This table covers 12 crystals that contain phosphorus. It shows the minimum direct gap and effective electron mass of each. The values were computed with PBE, using FLEUR. Before these calculations, the structures had been relaxed with PBEsol.

```
crystal               minimum direct gap (eV)  electron mass (mₑ)
LiMgP (half-Heusler)                      2.5                0.32
Li2SbPO6 (R-3)                            2.4                0.63
Mg3PCl3 (Pm-3m)                           2.4                0.35
Al2AsP (R3m)                              2.2                0.32
Al3As2P (P3m1)                            2.2                0.32
YGaP2 (P3m1)                              1.2                0.12
AlInAsP (Pmm2)                            1.1                0.11
SrZn2P2 (P-3m1)                           1.0                0.33
Al3Sb2P (I-4m2)                           0.9                0.18
Mg3SbP (P3m1)                             0.8                0.25
SrLiIn3P4 (P-43m)                         0.5                0.06
Na3P (P6_3/mmc)                           0.5                0.08
```

The minimum direct gap mostly grows with the effective electron mass. A few crystals may break this pattern. An exception: Mg3SbP has an effective electron mass of 0.25 mₑ, above the 0.11 mₑ of AlInAsP. Its minimum direct gap, 0.8 eV, is smaller than the 1.1 eV of AlInAsP. Another exception follows from SrZn2P2 and LiMgP. For SrZn2P2, the effective electron mass is 0.33 mₑ. For LiMgP, it is 0.32 mₑ. So SrZn2P2 has the larger effective electron mass. The minimum direct gap of SrZn2P2, however, is smaller: 1.0 eV against 2.5 eV.

Calculations of this kind do not show whether all of these crystals can be made. Some exist only on paper.